### Crystals that contain silver: calculated Fermi velocity and volume per atom

The table below lists the Fermi velocity and volume per atom of 10 crystals that contain silver, calculated at the PBE level with VASP. The mean atomic mass requires no calculation, as it is fixed by the chemical formula.

| crystal | mean Fermi velocity (×10⁵ m/s) | volume per atom (Å³) | mean atomic mass (u) |
|---|---|---|---|
| Ca2AgSi (Amm2) | 3.7 | 25.5 | 54 |
| TiAl2Ag (I-4m2) | 3.7 | 16.5 | 52 |
| AgAu (NiAs type) | 8.2 | 21.5 | 152 |
| Ag2Sn (antifluorite) | 10.7 | 23.4 | 111 |
| InAg (C2/m) | 11.7 | 21.8 | 111 |
| NiAg2Hg (C2/m) | 6.5 | 17.0 | 119 |
| YAg (CsCl type) | 5.4 | 24.2 | 98 |
| NiCuAgSn (F-43m) | 8.0 | 15.4 | 87 |
| Ag2AuRu (Pmm2) | 3.6 | 16.7 | 128 |
| Mg2AgPd (P4/mmm) | 9.6 | 17.4 | 66 |

The volume per atom is largest for Ca2AgSi (25.5 Å³) and smallest for NiCuAgSn (15.4 Å³). Comparing the Fermi velocity with the volume per atom, we find no clear trend in this table. PBE usually gives volumes slightly larger than measured ones, and hence densities that are slightly too low.